The table below lists the minimum optical phonon frequency, formation energy and mean nearest-neighbour distance of 17 crystals that contain potassium. I calculate all values with SevenNet-0 in SevenNet 0.13.0.

```
crystal    structure  min. optical phonon at Γ (cm⁻¹)  formation energy (eV/atom)  mean nearest-neighbour distance (Å)
KGaF4         I4/mcm                            -96.7                       -2.60                                 1.98
RbKAl2F8        Cmmm                            -32.9                       -3.33                                 2.00
KLiTa2O6          C2                             51.8                       -2.66                                 2.06
KNaNb2O6         R3m                            -39.4                       -2.45                                 2.07
KLaTi2O6        Amm2                             58.2                       -3.09                                 2.07
KCuSbO3         Imm2                           -316.7                       -0.91                                 2.08
KLiBi2O6         R3m                           -171.9                       -0.97                                 2.16
KSrTiBiO6      F-43m                           -110.1                       -2.11                                 2.17
KBiO3           R-3c                            -59.5                       -1.13                                 2.27
K2AgF4          Cmmm                           -137.8                       -2.01                                 2.32
KAsO2           R-3m                           -301.4                       -1.05                                 2.33
KSbO2           R-3m                           -195.3                       -1.27                                 2.48
KLiS2       P6_3/mmc                            -45.7                       -0.92                                 2.51
K5AuCS           R3m                             34.3                       -0.09                                 2.79
K5NaS3         P-62m                            -43.7                       -0.95                                 2.99
K2TlAuI6      P4/mmm                            -39.7                       -0.82                                 3.16
K3LaBr6        Fm-3m                            -37.1                       -1.91                                 3.21
```

KGaF4 has the smallest mean nearest-neighbour distance, 1.98 Å, and K3LaBr6 the largest, 3.21 Å. Crystals with a larger mean nearest-neighbour distance mostly have a higher formation energy as well, though not without exception. Against this tendency, K3LaBr6 has a larger mean nearest-neighbour distance than KCuSbO3 (3.21 Å against 2.08 Å) and yet a lower formation energy (-1.91 eV/atom against -0.91 eV/atom). KLaTi2O6 has a formation energy of -3.09 eV/atom and KCuSbO3 one of -0.91 eV/atom, although their mean nearest-neighbour distance is almost the same (2.07 Å and 2.08 Å). I list imaginary phonon frequencies as negative numbers here. Any negative entry therefore means that the structure is not stable in this form.